### Table of lattice parameter a and lattice parameter b for crystals of space group P2/m that contain bromine

In this exercise we work with 6 crystals of space group P2/m that contain bromine, whose lattice parameter a and lattice parameter b were computed at the PET-OMAD-S level in UPET.

| crystal | a (Å) | b (Å) |
|---|---|---|
| SnPbPBr | 7.206 | 4.15 |
| Sn2Pb2P2BrCl | 7.184 | 4.14 |
| BaSrBrN | 6.930 | 4.00 |
| InAgPBr | 6.863 | 3.87 |
| SrCaBrN | 6.541 | 3.78 |
| Li6BrF5 | 6.075 | 3.00 |

The lattice parameter b ranges from 3.00 Å for Li6BrF5 up to 4.15 Å for SnPbPBr. The ranking by lattice parameter b reproduces the ranking by lattice parameter a exactly, for all crystals listed. Among the crystals, 3 contain phosphorus. Their mean lattice parameter b is 4.05 Å, while that of the others is 3.59 Å.